This table covers 7 films that contain zirconium. For each crystal it gives the density of states near the Fermi level, work function, mean nearest-neighbour distance and surface energy. The values come from calculations with r2SCAN+D3(BJ), run in the unnamed plane-wave code.

| crystal | crystal structure | film | DOS within 0.2 eV of the Fermi level (states/eV per atom) | work function (eV) | mean nearest-neighbour distance (Å) | surface energy (J/m²) |
|---|---|---|---|---|---|---|
| ZrTiSi2(010) | Pmn2_1 | 20.1 Å | 0.44 | 2.514 | 2.507 | 2.94 |
| Zr3Si(100) | P4_2/n | 10.9 Å | 1.02 | 3.483 | 2.741 | 2.26 |
| ZrAl3(100) | I4/mmm | 4.0 Å | 0.57 | 3.981 | 2.730 | 2.03 |
| Zr2SiGe(100) | Pmn2_1 | 11.5 Å | 0.41 | 3.482 | 2.596 | 2.04 |
| Zr4AgAu(110) | P4/mmm | 4.6 Å | 1.23 | 4.002 | 2.837 | 1.99 |
| Zr3O2(10-11) | R-3c | 13.8 Å | 0.44 | 2.917 | 2.201 | 2.13 |
| LiZrTa(10-10) | P6_3/mmc | 16.5 Å | 0.70 | 3.401 | 2.636 | 1.59 |

- The table shows a tendency. The work function mostly grows with the mean nearest-neighbour distance.
- Compare ZrTiSi2(010) with Zr3O2(10-11). The mean nearest-neighbour distance is larger for ZrTiSi2(010) (2.507 Å against 2.201 Å). The work function is smaller for ZrTiSi2(010) (2.514 eV against 2.917 eV). This runs against the tendency.
- No crystal in the table has a work function above that of Zr4AgAu(110), which is 4.002 eV. None has a work function below that of ZrTiSi2(010), which is 2.514 eV.